### Transverse speed of sound, volume per atom, density and bulk modulus of crystals of space group P6_3/mmc

PBE+D3(BJ) calculations in CP2K gave the transverse speed of sound, volume per atom, density and bulk modulus listed here for 6 crystals of space group P6_3/mmc.

```
crystal  transverse speed of sound (km/s)  volume per atom (Å³)  density (g/cm³)  bulk modulus (GPa)
Li3Ag                                2.15                 15.56            3.434                30.7
SrAgAs                               2.40                 24.43            6.125                54.5
CaAgAs                               2.42                 21.73            5.676                60.3
AlInSe3                              2.05                 24.35            5.166                64.4
AlInS3                               2.91                 20.53            3.849                83.8
GaInO3                               3.35                 11.96            6.460               173.4
```

On the whole, the bulk modulus is higher where the transverse speed of sound is higher. One exception is SrAgAs compared with AlInSe3: a higher transverse speed of sound (2.40 km/s against 2.05 km/s), but a lower bulk modulus (54.5 GPa against 64.4 GPa). The highest transverse speed of sound belongs to GaInO3 at 3.35 km/s, the lowest transverse speed of sound to AlInSe3 at 2.05 km/s.